# Point defects in crystals that contain gallium: maximum gap near the Fermi level and maximum atomic spin moment

Calculated values of the maximum gap near the Fermi level and maximum atomic spin moment follow for 9 point defects in crystals that contain gallium. The method is PBE+D3(BJ), and the program is VASP 6.6.1. The geometries come from an earlier relaxation with PBE.

| crystal | crystal structure | defect | max. gap near the Fermi level (eV) | max. spin moment of an atom (μB) |
|---|---|---|---|---|
| LiGaS2 | R3m | Li vacancy, cell of 27 atoms | 0.406 | 0.16 |
| GaIn3Se2S2 | Pm | Cd-doped, cell of 32 atoms | 1.274 | 0.13 |
| Ga2TeS2 | I4_1md | Ga vacancy, cell of 29 atoms | 1.344 | 0.18 |
| AlGaO3 | R3c | Al vacancy, cell of 39 atoms | 3.304 | 0.37 |
| GaS | – | Ga vacancy, sheet, cell of 35 atoms | 1.660 | 0.16 |
| AlGaCu2S4 | I-4 | Cu vacancy (site 1 of 2), +2.25% biaxial strain in the (001) plane, cell of 31 atoms | 1.247 | 0.08 |
| AlGa3S6 | Cm | Ga vacancy (site 3 of 3), cell of 29 atoms | 0.782 | 0.22 |
| Al4GaAs5 | Imm2 | Al vacancy (site 1 of 2), cell of 29 atoms | 0.961 | 0.12 |
| GaN | wurtzite | N interstitial, cell of 37 atoms | 0.715 | 0.33 |

Highest value of maximum gap near the Fermi level: the Al vacancy in AlGaO3, 3.304 eV. Lowest value: the Li vacancy in LiGaS2, 0.406 eV. No clear connection between the maximum atomic spin moment and the maximum gap near the Fermi level can be seen here.